## Table of lattice parameter a, band gap and lattice parameter b for crystals of space group Ama2 that contain oxygen

The table lists 11 crystals of space group Ama2 that contain oxygen with their lattice parameter a, band gap and lattice parameter b. We calculate all values with PBE in VASP 6.6.1. Measured band gaps are usually larger than those calculated with PBE.

```json
[
  {"crystal": "MgCuO2", "a (Å)": 6.473, "band gap (eV)": 0.0, "b (Å)": 7.924},
  {"crystal": "MgCoO2", "a (Å)": 6.498, "band gap (eV)": 0.4, "b (Å)": 7.870},
  {"crystal": "MgSnO2", "a (Å)": 7.027, "band gap (eV)": 1.1, "b (Å)": 7.365},
  {"crystal": "MgZn2O3", "a (Å)": 5.679, "band gap (eV)": 1.6, "b (Å)": 8.000},
  {"crystal": "MgZnO2", "a (Å)": 6.572, "band gap (eV)": 1.9, "b (Å)": 7.902},
  {"crystal": "BaTiSnPbO6", "a (Å)": 7.862, "band gap (eV)": 2.8, "b (Å)": 7.822},
  {"crystal": "La2YNbO7", "a (Å)": 7.747, "band gap (eV)": 3.0, "b (Å)": 7.560},
  {"crystal": "CaMgO2", "a (Å)": 7.084, "band gap (eV)": 3.1, "b (Å)": 8.375},
  {"crystal": "Ga2PbO4", "a (Å)": 8.725, "band gap (eV)": 3.4, "b (Å)": 9.530},
  {"crystal": "Al2PbO4", "a (Å)": 8.585, "band gap (eV)": 4.0, "b (Å)": 9.319},
  {"crystal": "CaCO3", "a (Å)": 8.527, "band gap (eV)": 4.6, "b (Å)": 6.547}
]
```

MgZn2O3 shows the smallest lattice parameter a, 5.679 Å. Ga2PbO4 shows the largest, 8.725 Å. As a rule, a larger band gap comes with a larger lattice parameter a. The rule is a tendency, not a law.

An exception is MgZn2O3 against MgCoO2. Its band gap is larger (1.6 eV against 0.4 eV), yet its lattice parameter a is smaller (5.679 Å against 6.498 Å). Group the crystals. Those that contain magnesium (6 of them) average 6.556 Å in lattice parameter a. The remaining ones average 8.289 Å.